## Minimum direct gap, mean nearest-neighbour distance and density of crystals that contain fluorine

We calculate the minimum direct gap, mean nearest-neighbour distance and density of 13 crystals that contain fluorine with PBEsol, using VASP 6.6.1, and collect the results in the table below.

```
crystal	minimum direct gap (eV)	mean nearest-neighbour distance (Å)	density (g/cm³)
LiNbF6 (R-3)	5.42	1.917	2.98
Pb3IF5 (Cmc2_1)	3.58	2.487	7.90
K2SnF6 (P-3m1)	5.26	2.160	3.72
Cs2NaBiF6 (P4/mmm)	3.22	2.391	5.12
KTaF6 (P4_2/mcm)	6.39	2.000	4.09
Cd3Br4F2 (I4/mmm)	1.74	2.419	4.31
BaHgCl2F2 (R-3m)	2.28	2.397	4.93
BaSrNF (R3m)	1.51	2.646	5.20
Cd2HgF6 (Immm)	1.85	2.342	7.39
IrF3 (R-3c)	1.20	2.011	8.54
BaCdAsF (P4/nmm)	0.89	2.698	6.33
Ba2YTaF12 (C222)	4.75	2.135	5.23
BaCaCl2F2 (R3m)	5.61	2.583	3.35
```

The density ranges from 2.98 g/cm³ for LiNbF6 to 8.54 g/cm³ for IrF3. A higher density largely goes together with a smaller minimum direct gap, though not for every pair of crystals.

Compared with Cd3Br4F2, Pb3IF5 has a higher density (7.90 g/cm³ against 4.31 g/cm³) but a larger minimum direct gap (3.58 eV against 1.74 eV), contrary to the trend. The minimum direct gap separates BaSrNF (1.51 eV) clearly from Ba2YTaF12 (4.75 eV), even though their values of density are nearly equal at 5.20 g/cm³ and 5.23 g/cm³.